Below are PBEsol values of Poisson's ratio, density, elastic constant C13 and Debye temperature for 7 crystals of space group P4/mmm that contain germanium, all calculated with VASP 6.6.1.

```
crystal,Poisson's ratio,density (g/cm³),C13 (GPa),elastic Debye temperature (K)
NiRuGe2,0.3883,9.701,156.59,313
HfNbGe2,0.3266,9.406,40.66,305
ZrHfGe2,0.3180,8.805,36.67,298
Mg4GeSn,0.2174,3.408,27.59,360
Mg4SiGe,0.1856,2.578,24.78,488
GeSnS2,0.2516,4.940,13.83,333
CsGeI2Br,0.2580,4.713,9.71,165
```

A higher Poisson's ratio mostly goes with a higher density, though not in every case. Exceptions exist. One is CsGeI2Br, whose Poisson's ratio of 0.2580 is higher than the 0.2516 of GeSnS2, while its density of 4.713 g/cm³ is lower than the 4.940 g/cm³ of GeSnS2. Values of density range from 2.578 g/cm³ for Mg4SiGe to 9.701 g/cm³ for NiRuGe2.